Calculations with MACE-MPA-0 in MACE gave the formation energy, mean nearest-neighbour distance and density of 6 crystals that contain tantalum, which are collected in this table. The mean atomic mass was obtained from the formula of each crystal, not from the calculations.

| crystal | structure | formation energy (eV/atom) | mean nearest-neighbour distance (Å) | density (g/cm³) | mean atomic mass (u) |
|---|---|---|---|---|---|
| Y2TaNbO8 | Pnc2 | -3.1759 | 2.00 | 6.1 | 48.3 |
| TiTaCo9Mo | P4mm | -0.1761 | 2.53 | 10.0 | 71.3 |
| Ta3Mo3C4 | P3m1 | -0.3108 | 2.15 | 11.9 | 87.9 |
| Ta3V3AsP5 | Cm | -0.7628 | 2.44 | 8.7 | 77.1 |
| TaNb3VN5 | Cm | -1.0109 | 2.17 | 9.1 | 58.1 |
| TaNb2Sb | Ama2 | -0.2351 | 2.73 | 10.9 | 122.1 |

- The calculated mean nearest-neighbour distance was largest for TaNb2Sb (2.73 Å) and smallest for Y2TaNbO8 (2.00 Å).
- Crystals with a larger mean nearest-neighbour distance mostly had a higher formation energy as well.
- Ta3V3AsP5 and Ta3Mo3C4 went against this. With a mean nearest-neighbour distance of 2.44 Å, Ta3V3AsP5 exceeded Ta3Mo3C4, at 2.15 Å, yet the formation energy of Ta3V3AsP5 was -0.7628 eV/atom and thus lower than the -0.3108 eV/atom of Ta3Mo3C4.